# Crystals of space group P-3m1 and their longitudinal speed of sound and Poisson's ratio

We calculated the longitudinal speed of sound and Poisson's ratio of 12 crystals of space group P-3m1 with MACE-MPA-0, using MACE 0.3.16, and the results are collected in the table.

```json
[
  {"crystal": "AlGa2N3", "longitudinal speed of sound (km/s)": 7.87, "Poisson's ratio": 0.25},
  {"crystal": "SrCd2As2", "longitudinal speed of sound (km/s)": 3.77, "Poisson's ratio": 0.28},
  {"crystal": "K3I2Cl", "longitudinal speed of sound (km/s)": 2.83, "Poisson's ratio": 0.28},
  {"crystal": "YScAl2O6", "longitudinal speed of sound (km/s)": 8.32, "Poisson's ratio": 0.29},
  {"crystal": "SnPb2Se3", "longitudinal speed of sound (km/s)": 3.16, "Poisson's ratio": 0.30},
  {"crystal": "NbCrMo2N4", "longitudinal speed of sound (km/s)": 8.63, "Poisson's ratio": 0.31},
  {"crystal": "AlGa4In3O12", "longitudinal speed of sound (km/s)": 6.48, "Poisson's ratio": 0.32},
  {"crystal": "TaNbC", "longitudinal speed of sound (km/s)": 5.93, "Poisson's ratio": 0.32},
  {"crystal": "MnAlIn2O6", "longitudinal speed of sound (km/s)": 6.70, "Poisson's ratio": 0.32},
  {"crystal": "ZrTa2SiC2", "longitudinal speed of sound (km/s)": 5.46, "Poisson's ratio": 0.33},
  {"crystal": "Ta2NbSiC2", "longitudinal speed of sound (km/s)": 5.00, "Poisson's ratio": 0.34},
  {"crystal": "Ti3Be2Ga", "longitudinal speed of sound (km/s)": 6.44, "Poisson's ratio": 0.35}
]
```

The Poisson's ratio spans from 0.25 for AlGa2N3 up to 0.35 for Ti3Be2Ga. Between the longitudinal speed of sound and the Poisson's ratio there is no clear relation in this table. The mean Poisson's ratio is 0.33 for the 3 crystals that contain carbon and 0.30 for all the others.